Each row of the table is one of 11 point defects in crystals that contain silicon. The columns give the change in volume per atom and distance to the site's neighbours from PET-OMat-S calculations. UPET was used for all of them.

| crystal | crystal structure | defect | change in volume (%) | mean distance to neighbours (Å) |
|---|---|---|---|---|
| HfSi5N8 | Pm | Ce-doped, cell of 42 atoms | 3.594 | 2.1639 |
| Si2Ge9Sn | P3m1 | Bi-doped, cell of 48 atoms | 0.826 | 2.7321 |
| Si7SnC8 | F-43m | 12.5% As | 9.405 | 2.2320 |
| Si6SnC | P-42m | 16.7% In | 7.244 | 2.5989 |
| PdPtSi2 | Pmc2_1 | 12.5% As, +2.4% biaxial strain in the (010) plane | 1.153 | 2.6913 |
| Si3Ge5Sn2 | Imm2 | 20% P | −3.125 | 2.3535 |
| Si3Ge2SnN8 | Pm | Al-doped, cell of 28 atoms | 0.117 | 1.8766 |
| Sr2Ni2SiGe | Pmm2 | 12.5% Fe | −0.075 | 2.3186 |
| ZnSiN2 | P3m1 | 25% In, −0.75% biaxial strain in the (0001) plane | 2.657 | 2.1088 |
| Si9GeC2 | Pm | P-doped, cell of 24 atoms | 1.665 | 2.0964 |
| Si2Ge | Cm | Sn-doped, cell of 24 atoms | 2.703 | 2.5644 |

The distance to the site's neighbours and the change in volume per atom show no clear relation in this table. The mean distance to the site's neighbours is 2.0498 Å for the 3 crystals that contain nitrogen. It is 2.4484 Å for the others.